Summary of computed lattice parameter a, minimum direct gap and minimum optical phonon frequency for crystals with the cubic perovskite structure

We calculated the lattice parameter a, minimum direct gap and minimum optical phonon frequency of 14 crystals with the cubic perovskite structure with PBEsol as implemented in the unnamed plane-wave code, and the values are collected in the table.

<table>
<tr><th>crystal</th><th>a (Å)</th><th>minimum direct gap (eV)</th><th>min. optical phonon at Γ (cm⁻¹)</th></tr>
<tr><td>TiGeO3</td><td>3.8375</td><td>2.078</td><td>−241.5</td></tr>
<tr><td>BaTiO3</td><td>3.9698</td><td>1.893</td><td>−189.3</td></tr>
<tr><td>CaZrO3</td><td>4.0979</td><td>3.575</td><td>−179.3</td></tr>
<tr><td>CaSnO3</td><td>4.0193</td><td>2.732</td><td>−143.0</td></tr>
<tr><td>CaTiO3</td><td>3.8410</td><td>2.332</td><td>−141.4</td></tr>
<tr><td>HfPbO3</td><td>4.1188</td><td>2.374</td><td>−119.1</td></tr>
<tr><td>SnPbO3</td><td>4.0723</td><td>2.507</td><td>−114.4</td></tr>
<tr><td>YAlO3</td><td>3.6755</td><td>3.407</td><td>−83.9</td></tr>
<tr><td>BaZrS3</td><td>4.9769</td><td>0.732</td><td>−49.9</td></tr>
<tr><td>KTaO3</td><td>3.9851</td><td>2.747</td><td>49.7</td></tr>
<tr><td>CsCdF3</td><td>4.4615</td><td>4.415</td><td>77.3</td></tr>
<tr><td>CsCaF3</td><td>4.4934</td><td>7.113</td><td>85.1</td></tr>
<tr><td>RbMgF3</td><td>4.0615</td><td>7.306</td><td>143.1</td></tr>
<tr><td>CsMgF3</td><td>4.1797</td><td>6.881</td><td>148.8</td></tr>
</table>

On the whole, the minimum optical phonon frequency and the minimum direct gap rose together: crystals whose minimum optical phonon frequency was higher mostly also had a larger minimum direct gap. For BaZrS3 and CaZrO3, the relation was reversed: BaZrS3 had the higher minimum optical phonon frequency (−49.9 cm⁻¹, compared with −179.3 cm⁻¹), yet its minimum direct gap (0.732 eV) was smaller than that of CaZrO3 (3.575 eV). Averaged over the 4 crystals that contain fluorine, the minimum direct gap was 6.429 eV, whereas the average over the rest was 2.438 eV. Among these crystals, the minimum direct gap reached its maximum of 7.306 eV for RbMgF3 and its minimum of 0.732 eV for BaZrS3. The table reports imaginary phonon frequencies with a negative sign. A structure with any such frequency was taken to be unstable in that form.